PBEsol+D3(BJ) calculations in the unnamed code supply the band gap, mean nearest-neighbour distance and maximum zone-centre phonon frequency without LO shift for the 11 crystals that contain oxygen of this table.

| crystal | structure | band gap (eV) | mean nearest-neighbour distance (Å) | max. phonon at Γ, no LO shift (cm⁻¹) |
|---|---|---|---|---|
| Mg2ZnO3 | P-3m1 | 3.237 | 2.0894 | 628 |
| InGaZnO4 | R3m | 1.233 | 1.9721 | 641 |
| ScZnGaO4 | R3m | 2.440 | 1.9511 | 662 |
| Mg2SiSnO6 | R3 | 3.641 | 1.8717 | 707 |
| Mg2SnO4 | spinel | 2.100 | 1.9936 | 718 |
| KLaZr2O6 | I-42m | 3.816 | 2.1777 | 797 |
| AlAgO2 | P6_3/mmc | 1.611 | 1.9492 | 800 |
| Mg2SiO4 | spinel | 5.120 | 1.7747 | 825 |
| AlCuO2 | P6_3/mmc | 2.044 | 1.8551 | 853 |
| MgO2 | Pa-3 | 4.023 | 1.6745 | 914 |
| SO2 | Aea2 | 2.424 | 1.4528 | 1278 |

Mg2SiO4 has the largest band gap in the table (5.120 eV). The smallest belongs to InGaZnO4 (1.233 eV). No clear link between the maximum zone-centre phonon frequency without LO shift and the band gap appears in these data. Averaged over the 5 crystals that contain magnesium, the band gap is 3.624 eV, against 2.261 eV for the rest.